Crystals that contain calcium: birefringence, mean nearest-neighbour distance and refractive index

In this example, 10 crystals that contain calcium are compared. Their birefringence, mean nearest-neighbour distance and refractive index were calculated with r2SCAN+D3(BJ), using the unnamed code. Unlike the other values, the mean atomic mass is not a calculated result. It is taken from the formula.

| crystal | structure | birefringence, extraordinary less ordinary index | mean nearest-neighbour distance (Å) | long-wavelength refractive index | mean atomic mass (u) |
|---|---|---|---|---|---|
| Ca2AlAgS4 | I-42m | −0.0744 | 2.41 | 2.1 | 42.9 |
| Ba2SrCaNb2O9 | P-3m1 | −0.0847 | 2.15 | 2.0 | 48.8 |
| CaBiAsO6 | P312 | −0.3146 | 1.93 | 2.0 | 46.7 |
| BaSrCa2Nb2O9 | P-3m1 | −0.1711 | 2.10 | 1.9 | 42.3 |
| CaMgSn2O6 | R3 | −0.0993 | 2.07 | 1.9 | 39.8 |
| CaSnO3 | R-3 | −0.0836 | 2.10 | 1.9 | 41.4 |
| CaO | rock salt | 0.0000 | 2.39 | 1.9 | 28.0 |
| Sr4CaO5 | I4/m | −0.0008 | 2.48 | 1.9 | 47.1 |
| CaClF | P4/nmm | −0.0294 | 2.54 | 1.7 | 31.5 |
| SrCa2F6 | I4/mmm | 0.0017 | 2.38 | 1.5 | 31.3 |

As a rule, crystals with a higher birefringence are seen to have a larger mean nearest-neighbour distance as well, although there are exceptions. Not all crystals follow the trend, as SrCa2F6 and CaClF show. The birefringence is higher for SrCa2F6 (0.0017 versus -0.0294), but the mean nearest-neighbour distance of SrCa2F6, 2.38 Å, is smaller than that of CaClF, 2.54 Å. The birefringence ranges from -0.3146 for CaBiAsO6 to 0.0017 for SrCa2F6.